Here we compare 11 point defects in crystals that contain lead. For each one the table gives the change in volume per atom and density of states near the Fermi level. The values come from LDA calculations in CP2K.

| crystal | crystal structure | defect | change in volume (%) | DOS within 0.4 eV of the Fermi level (states/eV per atom) |
|---|---|---|---|---|
| Ti3Pb | P6_3/mmc | 25% Mg, +1.2% biaxial strain in the (0001) plane | 0.0 | 1.238 |
| SiGePbC | P3m1 | 25% Sb | 4.6 | 0.215 |
| Ga4SiPb | R3m | 6.25% Sn | 1.8 | 0.408 |
| NaPb3 | Cu3Au type | 4.17% In | −0.6 | 0.398 |
| Si3Pb3N8 | C2 | 12.5% S | 11.0 | 0.182 |
| Mg2Pb | antifluorite | 12.5% Al | −1.4 | 0.166 |
| Si3Sn2Pb3 | P3m1 | 8.33% P | 0.3 | 0.161 |
| SiGe2Pb | R3m | Sn-doped, cell of 28 atoms | −0.5 | 0.099 |
| Ti4ZnPbN2 | P-6m2 | 12.5% O | −0.1 | 0.567 |
| Ti2Pb2P3F3 | Pmmm | C-doped, cell of 30 atoms | −2.2 | 0.409 |
| PbO2 | Pnma | Al-doped, cell of 24 atoms | −2.4 | 0.529 |

Compare the change in volume per atom with the density of states near the Fermi level. No clear trend links them in this set. Group the crystals. Those that contain silicon (5 of them) average 3.4 % in change in volume per atom. The remaining ones average −1.1 %. Al-doped PbO2 shows the smallest change in volume per atom, −2.4 %. Si3Pb3N8 with 12.5% S shows the largest, 11.0 %.